**Calculated density of states near the Fermi level and change in volume per atom for point defects in crystals that contain carbon**

The table below lists the density of states near the Fermi level and change in volume per atom of 9 point defects in crystals that contain carbon, all calculated with LDA in Quantum ESPRESSO.

| crystal | crystal structure | defect | DOS within 0.4 eV of the Fermi level (states/eV per atom) | change in volume (%) |
|---|---|---|---|---|
| Nb5C2N3 | P-6m2 | 20% Ti | 0.482 | −1.7 |
| NbC | rock salt | 25% N | 0.386 | −1.2 |
| Ti2TaSiC2 | P-6m2 | 25% W | 0.372 | 0.2 |
| Al3InC3 | P-6m2 | Pb-doped, cell of 28 atoms | 0.274 | 0.4 |
| HfC | rock salt | B-doped, cell of 32 atoms | 0.163 | 0.6 |
| Ti3CN2 | P2_1/m | 25% B | 0.294 | 2.9 |
| TaNbCN | R3m | Cl-doped, cell of 28 atoms | 0.383 | 3.1 |
| Hf4C3N | Pm-3m | Se-doped, cell of 32 atoms | 0.195 | 3.5 |
| Hf3CN2 | P6_322 | 25% Se | 0.244 | 10.2 |

The change in volume per atom mostly runs against the density of states near the Fermi level: when the density of states near the Fermi level is higher, the change in volume per atom is usually smaller. The trend does not hold for Cl-doped TaNbCN and Pb-doped Al3InC3. Cl-doped TaNbCN has a higher density of states near the Fermi level than Pb-doped Al3InC3 (0.383 states/eV per atom and 0.274 states/eV per atom). Its change in volume per atom of 3.1 % is still larger than the 0.4 % of Pb-doped Al3InC3. Hf3CN2 with 25% Se likewise does not follow the tendency when set against B-doped HfC. With 0.244 states/eV per atom, its density of states near the Fermi level is higher than the 0.163 states/eV per atom of B-doped HfC, while its change in volume per atom is larger, at 10.2 % compared with 0.6 %. If you split the table, the 3 crystals that contain hafnium come to a mean change in volume per atom of 4.8 %, compared with 0.6 % for the rest. Of all entries, Nb5C2N3 with 20% Ti has the smallest change in volume per atom and Hf3CN2 with 25% Se the largest, at −1.7 % and 10.2 % respectively.